### Density of states near the Fermi level, density and mean nearest-neighbour distance across crystals of four elements

The numbers below are calculated, not measured. They give density of states near the Fermi level, density and mean nearest-neighbour distance for 13 crystals of four elements, from PBE runs in Quantum ESPRESSO 7.5.

```
crystal	structure	DOS within 0.2 eV of the Fermi level (states/eV per atom)	density (g/cm³)	mean nearest-neighbour distance (Å)
Al2CoCuRu2	P4/mmm	1.12	8.207	2.54
TaCoIrRu	Pmmm	0.85	15.789	2.69
CaIrSO2	P4/mmm	0.74	6.308	2.23
Hf2CoNi2Si4	Imm2	0.68	7.630	2.40
LaFeSO2	P4/mmm	0.54	5.932	2.22
TiNb2MoN4	P-6m2	0.51	7.684	2.17
LaYTi2O6	P4/mmm	0.42	5.808	2.11
Ti2Pb2P3Cl3	P-6m2	0.39	5.543	2.64
Hf2MoCN2	Imm2	0.39	11.848	2.21
AlSbAsP	R3m	0.35	3.920	2.53
ZrNbGe2O6	Amm2	0.34	5.000	1.94
Zr4AlInC2	P-6m2	0.31	6.131	2.50
AlInAs2N4	P3m1	0.11	5.129	2.02
```

Density and density of states near the Fermi level tend to go together. Where the density is higher, the density of states near the Fermi level is usually higher too. CaIrSO2 and Hf2MoCN2 are a counterexample. With 11.848 g/cm³ against 6.308 g/cm³, Hf2MoCN2 has the higher density. But its density of states near the Fermi level is lower: 0.39 states/eV per atom, against 0.74 states/eV per atom for CaIrSO2. Zr4AlInC2 does not follow the tendency either, compared with Ti2Pb2P3Cl3. Its density is higher, at 6.131 g/cm³ against 5.543 g/cm³. Its density of states near the Fermi level is lower, though, at 0.31 states/eV per atom against 0.39 states/eV per atom.